### Crystals that contain barium: minimum direct gaps

Table contents: minimum direct gaps of 8 crystals that contain barium, from HSEsol calculations performed with the unnamed code. Geometries were taken from a preceding r2SCAN relaxation. Unlike the other columns, the mean atomic mass follows from the chemical formula rather than from calculation.

```
crystal	mean atomic mass (u)	minimum direct gap (eV)
Ba3Ta2O8 (R-3m)	69.38	6.0
Ba2ZrPbO6 (P4/mmm)	66.91	2.1
Ba2TiPbO6 (Amm2)	62.57	2.4
BaZr2PbO6 (I-42m)	62.30	4.5
BaSrHfSnO6 (F-43m)	61.81	5.7
Ba3Nb2ZnO9 (P-3m1)	53.81	4.5
BaHfAl2O6 (P4/mmm)	46.58	4.0
BaSrZrTiO6 (Pmm2)	46.00	4.3
```

Ba3Ta2O8 has the largest minimum direct gap in the table (6.0 eV), and Ba2ZrPbO6 has the smallest minimum direct gap (2.1 eV). Mean atomic mass varies independently of minimum direct gap across the listed crystals, as far as the table shows. Mean minimum direct gap: 3.0 eV for the 3 crystals that contain lead, 4.9 eV for the rest.